Calculated formation energy, minimum direct gap and density of crystals that contain nitrogen

For 12 crystals that contain nitrogen, the formation energy, minimum direct gap and density were calculated in the unnamed code at the r2SCAN level and are listed below.

| crystal | structure | formation energy (eV/atom) | minimum direct gap (eV) | density (g/cm³) |
|---|---|---|---|---|
| ScInN2 | Pmmn | −1.031 | 2.39 | 6.495 |
| AlIn5N6 | Pmm2 | −0.304 | 0.28 | 6.485 |
| Zr2N2O | C2/m | −2.352 | 2.41 | 6.178 |
| La2SeNF | C2/m | −2.715 | 2.68 | 5.852 |
| Sn3N4 | P31c | 0.214 | 0.71 | 5.785 |
| Al2Ga3InN6 | Cm | −0.842 | 2.26 | 5.468 |
| ZrSiGeN4 | Cm | −0.718 | 0.60 | 5.319 |
| AlGa2AsN2 | C222_1 | −0.508 | 1.34 | 5.221 |
| Al2GaInN4 | Pmm2 | −0.947 | 2.21 | 5.182 |
| V3In3N8 | P-6 | −0.377 | 0.99 | 4.865 |
| YAl2N3 | P2_1/m | −1.397 | 1.98 | 4.741 |
| YSc2AlN4 | I4/mmm | −1.761 | 0.76 | 4.681 |

Minimum direct gap and formation energy tend to move in opposite directions here, with some exceptions. One exception: Al2Ga3InN6 has the larger minimum direct gap (2.26 eV against 0.76 eV for YSc2AlN4), yet its formation energy (−0.842 eV/atom) is higher than that of YSc2AlN4 (−1.761 eV/atom). Formation energy ranges from −2.715 eV/atom for La2SeNF up to 0.214 eV/atom for Sn3N4.